This table brings together 9 crystals of space group P4_2/mnm and their shortest interatomic distance and band gap. The numbers come from PBEsol calculations run in the unnamed code.

| crystal | shortest distance (Å) | band gap (eV) |
|---|---|---|
| InP | 2.526 | 0.71 |
| GaAs | 2.436 | 0.49 |
| GaN | 1.917 | 1.87 |
| BAs | 2.045 | 0.61 |
| In3Ru | 2.645 | 0.23 |
| Zr2N | 2.248 | 0.00 |
| BP | 1.938 | 0.26 |
| WTe2 | 2.659 | 0.00 |
| AlN | 1.867 | 3.75 |

The shortest interatomic distance and the band gap mostly pull in opposite directions here: a larger shortest interatomic distance usually comes with a smaller band gap. Not all crystals follow this pattern. The shortest interatomic distance is larger for InP (2.526 Å) than for BP (1.938 Å), whereas the band gap of InP (0.71 eV) is larger than that of BP (0.26 eV). GaN and BP have nearly the same shortest interatomic distance (1.917 Å and 1.938 Å), but their band gap differs clearly (1.87 eV against 0.26 eV).